We compute the mean nearest-neighbour distance and density of 16 crystals that contain tantalum with CHGNet 0.3.0, using the chgnet package, and collect the results in the table below. Unlike the other columns, the mean atomic mass is not a calculated result. It follows from the formula alone.

<table>
<tr><th>crystal</th><th>structure</th><th>mean atomic mass (u)</th><th>mean nearest-neighbour distance (Å)</th><th>density (g/cm³)</th></tr>
<tr><td>TaW</td><td>Cmmm</td><td>182.39</td><td>2.798</td><td>17.752</td></tr>
<tr><td>ScTaPd6</td><td>P4/mmm</td><td>108.05</td><td>2.788</td><td>11.292</td></tr>
<tr><td>TaWC2</td><td>P4/mmm</td><td>97.20</td><td>2.217</td><td>14.801</td></tr>
<tr><td>Ta3SiC4</td><td>P-43m</td><td>77.37</td><td>1.977</td><td>9.647</td></tr>
<tr><td>Ba2TaBiO6</td><td>P4/mmm</td><td>76.06</td><td>2.273</td><td>7.693</td></tr>
<tr><td>Ta3BiN4O4</td><td>Cm</td><td>72.65</td><td>1.974</td><td>8.241</td></tr>
<tr><td>ZrTaNbN3</td><td>C2/c</td><td>67.85</td><td>2.198</td><td>9.952</td></tr>
<tr><td>TaAgO3</td><td>cubic perovskite</td><td>67.36</td><td>2.166</td><td>8.736</td></tr>
<tr><td>TaAgO3</td><td>R-3c</td><td>67.36</td><td>2.102</td><td>8.962</td></tr>
<tr><td>Ta2Cd2O7</td><td>Fd-3m</td><td>63.52</td><td>2.065</td><td>7.969</td></tr>
<tr><td>ZrHfTa2O8</td><td>C222</td><td>63.30</td><td>2.041</td><td>7.561</td></tr>
<tr><td>TaSiC2</td><td>Pm</td><td>58.26</td><td>1.949</td><td>7.948</td></tr>
<tr><td>YTaO4</td><td>P-4m2</td><td>55.64</td><td>2.113</td><td>7.900</td></tr>
<tr><td>TaNbO5</td><td>C2/m</td><td>50.55</td><td>1.950</td><td>5.872</td></tr>
<tr><td>TiTaO4</td><td>Cmmm</td><td>48.80</td><td>2.016</td><td>7.059</td></tr>
<tr><td>TaV3O10</td><td>P1</td><td>35.27</td><td>1.771</td><td>5.133</td></tr>
</table>

Of all entries, TaW shows the highest density, at 17.752 g/cm³, while TaV3O10 shows the lowest density, at 5.133 g/cm³. A higher mean atomic mass mostly goes with a higher density in this set. Ba2TaBiO6 and TaAgO3 (cubic perovskite) illustrate a departure: the mean atomic mass is 76.06 u for Ba2TaBiO6 and 67.36 u for TaAgO3 (cubic perovskite), but the density of Ba2TaBiO6 (7.693 g/cm³) is lower than that of TaAgO3 (cubic perovskite) (8.736 g/cm³). Although the atoms of Ba2TaBiO6 are heavier, Ba2TaBiO6 is the less dense of the two because they take up more room: its volume per atom is 16.418 Å³, against 12.804 Å³ for TaAgO3 (cubic perovskite). Density is the mean atomic mass divided by the volume per atom. Another exception involves TaAgO3 (R-3c) and Ta3BiN4O4. Here Ta3BiN4O4 shows the higher mean atomic mass, 72.65 u against 67.36 u, and nevertheless a lower density, 8.241 g/cm³ against 8.962 g/cm³ for TaAgO3 (R-3c). A larger volume per atom explains why Ta3BiN4O4 is less dense than TaAgO3 (R-3c) even with heavier atoms. Its 14.640 Å³ per atom exceeds the 12.482 Å³ of TaAgO3 (R-3c), and density depends on mean atomic mass divided by volume per atom. We split the table into the 10 crystals that contain oxygen and the others. Their mean density is 7.513 g/cm³ and 11.899 g/cm³, respectively.